# Table of band gap and net spin moment per atom for crystals of four elements

Listed here are band gap and net spin moment per atom for 10 crystals of four elements. The values were obtained from calculations with PBE+U in SIESTA. The crystal structures had been relaxed beforehand with PBE. The mean atomic mass is derived from the chemical formula rather than from the calculations.

| crystal | structure | band gap (eV) | net moment per atom (μB) | mean atomic mass (u) |
|---|---|---|---|---|
| ZnCdCu2F8 | Cccm | 2.741 | 0.167 | 38.1 |
| Nb2NiSnO8 | C2/m | 2.943 | 0.167 | 40.9 |
| La2NiSnO6 | P2_1/c | 2.990 | 0.200 | 55.1 |
| CaNiSi2O6 | C2/c | 4.487 | 0.200 | 25.1 |
| Ca2LaFeO6 | R-3 | 0.770 | 0.300 | 37.1 |
| CoH2SeO5 | C2/c | 2.175 | 0.333 | 24.4 |
| Hf2FeCuO6 | R3 | 0.599 | 0.500 | 57.2 |
| K2FeAgF6 | Fm-3m | 1.835 | 0.500 | 35.6 |
| Li2V3MnO8 | R3m | 0.681 | 0.571 | 25.0 |
| LiMnAsO4 | Pnma | 1.737 | 0.714 | 28.7 |

Where the net spin moment per atom is larger, the band gap is usually smaller. Not all crystals follow this pattern. For LiMnAsO4, the net spin moment per atom is 0.714 μB and thus larger than the 0.500 μB of Hf2FeCuO6, while the band gap of LiMnAsO4 (1.737 eV) is larger than that of Hf2FeCuO6 (0.599 eV). A mean net spin moment per atom of 0.189 μB is found for the 3 crystals that contain nickel. For the others, the mean is 0.441 μB.